# Point defects in crystals that contain oxygen and their calculated maximum gap near the Fermi level and defect formation energy

For 9 point defects in crystals that contain oxygen, the maximum gap near the Fermi level and defect formation energy were obtained from PBEsol calculations carried out in VASP, and the results are compiled below.

```
crystal	crystal structure	defect	max. gap near the Fermi level (eV)	defect formation energy (eV)
Ba3Zr2O7	I4/mmm	O vacancy (site 2 of 3), cell of 23 atoms	2.5	6.423
Hf3Ti3N4O6	Cm	Ti-on-Hf antisite (site 2 of 3), cell of 48 atoms	1.9	0.866
LaYAl2O6	R32	Al-on-La antisite, cell of 40 atoms	4.2	4.584
HfSnO4	I4_1md	Hf-on-Sn antisite, cell of 24 atoms	2.5	-5.733
LiH2BrO	Cmcm	O interstitial, cell of 41 atoms	2.8	0.554
ZnAl2O4	spinel	Li interstitial, cell of 29 atoms	3.9	2.765
CaMg4O5	R-3m	Ca-on-Mg antisite (site 2 of 2), cell of 40 atoms	4.2	0.181
La2O3	Ia-3	La vacancy (site 2 of 2), cell of 39 atoms	3.6	12.935
LiInO2	I4_1/amd	Li-on-In antisite, +1.2% biaxial strain in the (001) plane, cell of 32 atoms	2.0	3.130
```

With 12.935 eV, the defect formation energy of the La vacancy in La2O3 is the highest in the set. The lowest defect formation energy, -5.733 eV, is calculated for the Hf-on-Sn antisite in HfSnO4. For the crystals considered here, defect formation energy and maximum gap near the Fermi level vary largely independently of each other.

The defects considered are neutral, and the pure elements serve as reference for the exchanged atoms in their energies.